For 10 crystals of three elements, the elastic constant C44, density and shear modulus were calculated with PET-OMat-S using UPET 0.3.1, and the table gives the results. No calculation enters the mean atomic mass, which the formula alone fixes.

```
crystal            mean atomic mass (u)  C44 (GPa)  density (g/cm³)  shear modulus (GPa)
Al2SbAs (R3m)                     62.66       28.7             3.88                   32
CoNi2Pt (R3m)                     92.85       80.1            12.50                   97
TiTaAl2 (I4/mmm)                  70.70      125.0             7.15                   71
NiCu2Sn (F-43m)                   76.12       71.0             9.14                   27
Nb3AlCu2 (P4/mmm)                 72.13       92.9             7.62                   52
HfCo3C (Pm-3m)                    73.46       44.1            10.86                   61
Al3B2P5 (R3m)                     25.74       52.5             2.49                   60
SrLaBi (I4/mmm)                  145.17       21.2             6.49                   20
CoCuW2 (P4/mmm)                  122.54      144.7            14.95                   81
SrHfBi6 (P4/mmm)                 190.00       12.5            10.30                    6
```

- The elastic constant C44 and the shear modulus mostly rise together across the table.
- TiTaAl2 and CoNi2Pt run against this tendency: TiTaAl2 has the higher elastic constant C44 (125.0 GPa against 80.1 GPa), yet its shear modulus is lower, 71 GPa against 97 GPa.
- For the rest of the table the mean shear modulus is 38 GPa, compared with 80 GPa for the 3 crystals that contain cobalt.
- The shear modulus ranges from 6 GPa for SrHfBi6 to 97 GPa for CoNi2Pt.